Substitution energy and distance to the site's neighbours of silver-doped crystals

This section looks at 9 silver-doped crystals. For each of them, the substitution energy and distance to the site's neighbours were calculated with PET-MAD-S 1.6, using UPET.

```
crystal     crystal structure                      defect  substitution energy (eV)  mean distance to neighbours (Å)
MgAl7                    R-3m  Ag-doped, cell of 32 atoms                     -0.46                             2.91
Cu3SbTe4                I-42m  Ag-doped, cell of 32 atoms                      0.21                             2.74
MgRuSn4                I4/mcm  Ag-doped, cell of 24 atoms                      0.73                             2.96
TaAl5CuW               P4/mmm  Ag-doped, cell of 32 atoms                      0.86                             2.79
SrAuSi3                  I4mm  Ag-doped, cell of 25 atoms                      0.94                             2.57
Sr2Cu3O5                 Cmmm  Ag-doped, cell of 40 atoms                      1.03                             2.14
Zn4Cd2SeS5               P3m1  Ag-doped, cell of 36 atoms                      1.53                             2.55
Ir3W                 P6_3/mmc  Ag-doped, cell of 24 atoms                      2.20                             2.77
HfN                 rock salt  Ag-doped, cell of 54 atoms                      4.13                             2.40
```

As a rough trend, the distance to the site's neighbours is smaller for crystals whose substitution energy is higher. Ag-doped TaAl5CuW departs from this tendency: its substitution energy is higher than that of Ag-doped Cu3SbTe4 (0.86 eV against 0.21 eV), yet its distance to the site's neighbours is larger (2.79 Å against 2.74 Å). The substitution energy ranges from -0.46 eV for Ag-doped MgAl7 up to 4.13 eV for Ag-doped HfN. The defect energies are for neutral defects, with atoms exchanged with the pure elements.